Unnamed-code calculations with PBEsol provided the lattice parameter a, density and density of states near the Fermi level of the 10 crystals with the fcc structure in the table.

```
crystal  a (Å)  density (g/cm³)  DOS within 0.2 eV of the Fermi level (states/eV per atom)
Ga       4.139              6.5                                                       0.39
Sn       4.739              7.4                                                       0.53
Ru       3.769             12.5                                                       1.05
Co       3.470              9.4                                                       1.13
Mo       3.961             10.3                                                       1.23
W        3.998             19.1                                                       1.26
Th       4.954             12.8                                                       1.28
Lu       4.768             10.7                                                       1.34
Hf       4.420             13.7                                                       1.42
Fe       3.410              9.4                                                       1.62
```

The largest and smallest values of the lattice parameter a are those of Th (4.954 Å) and Fe (3.410 Å). No clear relation between the density and the lattice parameter a is apparent in the table.